# Results for aluminium vacancies: outward shift of the neighbours and maximum gap near the Fermi level

The outward shift of the neighbours and maximum gap near the Fermi level of 8 aluminium vacancies were computed with PBE. The unnamed code was used for all runs, and the table shows the results.

```
crystal      crystal structure                                                                  defect  mean outward shift of neighbours (Å)  max. gap near the Fermi level (eV)
AlInAsP                   P3m1                                            Al vacancy, cell of 35 atoms                                 -0.12                                 0.7
Al12SbAs9P2                 Pm                              Al vacancy (site 6 of 9), cell of 23 atoms                                 -0.11                                 1.1
AlCuO2                P6_3/mmc  Al vacancy, −2.4% biaxial strain in the (0001) plane, cell of 31 atoms                                  0.12                                 1.6
AlN                   P6_3/mmc                                            Al vacancy, cell of 47 atoms                                  0.13                                 3.4
GaAlN2                    R-3m                                            Al vacancy, cell of 51 atoms                                  0.15                                 2.4
Al2O3                     Pbcn                                            Al vacancy, cell of 39 atoms                                  0.17                                 4.9
TaNbAl2O8                 Pnc2                              Al vacancy (site 2 of 2), cell of 47 atoms                                  0.18                                 3.0
ScAl3O6                     R3                              Al vacancy (site 2 of 3), cell of 39 atoms                                  0.19                                 4.9
```

The outward shift of the neighbours is largest for the Al vacancy in ScAl3O6 (0.19 Å) and smallest for the Al vacancy in AlInAsP (-0.12 Å). As a tendency, the maximum gap near the Fermi level is larger in crystals whose outward shift of the neighbours is larger. Compare the Al vacancy in GaAlN2 with the Al vacancy in AlN. The outward shift of the neighbours is 0.15 Å for the Al vacancy in GaAlN2 and 0.13 Å for the Al vacancy in AlN. The maximum gap near the Fermi level is 2.4 eV for the Al vacancy in GaAlN2 and 3.4 eV for the Al vacancy in AlN, so it is smaller for the crystal with the larger outward shift of the neighbours. The mean outward shift of the neighbours is 0.17 Å for the 4 crystals that contain oxygen, and 0.01 Å for the others.